For 17 crystals with the cubic Laves structure, the density and lattice parameter a were calculated with VASP at the PBEsol level and are given in the table. The mean atomic mass is not a result of the calculations. It follows directly from the chemical formula.

| crystal | density (g/cm³) | a (Å) | mean atomic mass (u) |
|---|---|---|---|
| NbCo2 | 9.581 | 6.6361 | 70 |
| TaCo2 | 13.572 | 6.6380 | 100 |
| TiCr2 | 6.489 | 6.7743 | 51 |
| ScNi2 | 6.820 | 6.8129 | 54 |
| ScFe2 | 6.501 | 6.8404 | 52 |
| NaNi2 | 5.734 | 6.8768 | 47 |
| TaV2 | 10.713 | 7.0522 | 94 |
| GdNi2 | 10.290 | 7.0777 | 92 |
| NaCu2 | 5.512 | 7.1249 | 50 |
| SrCo2 | 6.952 | 7.3226 | 68 |
| LiPt2 | 13.307 | 7.3460 | 132 |
| TiW2 | 13.589 | 7.4061 | 139 |
| LaRh2 | 10.522 | 7.5783 | 115 |
| SrRh2 | 8.787 | 7.6266 | 98 |
| ZrCd2 | 8.514 | 7.9006 | 105 |
| Li2Lu | 4.817 | 8.0457 | 63 |
| ScSn2 | 6.204 | 8.4561 | 94 |

The density ranges from 4.817 g/cm³ for Li2Lu to 13.589 g/cm³ for TiW2. A higher density usually goes together with a higher mean atomic mass in this table.

TaV2 has a higher density than ZrCd2 (10.713 g/cm³ against 8.514 g/cm³), but its mean atomic mass is lower (94 u against 105 u). Density is mean atomic mass over volume per atom. The atoms of ZrCd2 are heavier than those of TaV2, but the volume per atom of ZrCd2 (20.5 Å³ against 14.6 Å³) is larger by a greater factor, so ZrCd2 is less dense. TaCo2 and TiW2 have nearly the same density (13.572 g/cm³ and 13.589 g/cm³) but clearly different mean atomic masses (100 u and 139 u).